**Table of calculated effective electron mass, minimum direct gap and effective hole mass: crystals of two elements**

For 10 crystals of two elements, the effective electron mass, minimum direct gap and effective hole mass were calculated with LDA (VWN), using FLEUR. The results are given in the table below. All calculations used structures that had been relaxed beforehand with PBE+D3(BJ).

| crystal | electron mass (mₑ) | minimum direct gap (eV) | hole mass (mₑ) |
|---|---|---|---|
| InSe (C2/m) | 0.189 | 0.9 | 0.2 |
| MgI2 (CdI2 type) | 0.455 | 3.5 | 0.6 |
| AuI (P4_2/ncm) | 0.477 | 1.5 | 0.5 |
| WS2 (P6_3/mmc) | 0.483 | 1.8 | 0.6 |
| MoSe2 (P6_3/mmc) | 0.512 | 1.5 | 0.9 |
| WS2 (R3m) | 0.513 | 1.9 | 0.6 |
| HfS2 (CdI2 type) | 0.524 | 1.6 | 0.6 |
| MoSe2 (R3m) | 0.543 | 1.5 | 0.9 |
| MoS2 (P6_3/mmc) | 0.558 | 1.7 | 0.7 |
| MoS2 (R3m) | 0.596 | 1.8 | 0.7 |

The largest minimum direct gap in the table belongs to MgI2 (3.5 eV), and the smallest belongs to InSe (0.9 eV). In this table, the minimum direct gap and the effective electron mass show no clear relation to each other.